# Calculated band gaps for crystals that contain arsenic

We calculated band gaps for 9 crystals that contain arsenic with HSE06, using VASP, and put the results in the table below. Before any of this, the crystal structures were relaxed using PBEsol. The mean atomic mass follows directly from the chemical formula, so no calculation was needed for it.

```
crystal       structure  band gap (eV)  mean atomic mass (u)
AlGaIn2As4         Pmm2            1.1                 78.25
CaCdAsBr          P-6m2            0.6                 76.83
Al3In4As7            C2            1.4                 76.05
GaAlAs2          Pmc2_1            1.8                 61.64
NaSr2AsCl2        P-6m2            0.8                 57.34
ScAlAs2          P4/mmm            0.0                 55.45
Zn3Al3As2PS3         Cm            2.5                 46.17
Al5GaAs3N3         P3m1            0.0                 39.28
B6As               R-3m            3.4                 19.97
```

There's no obvious trend connecting mean atomic mass with band gap in these data.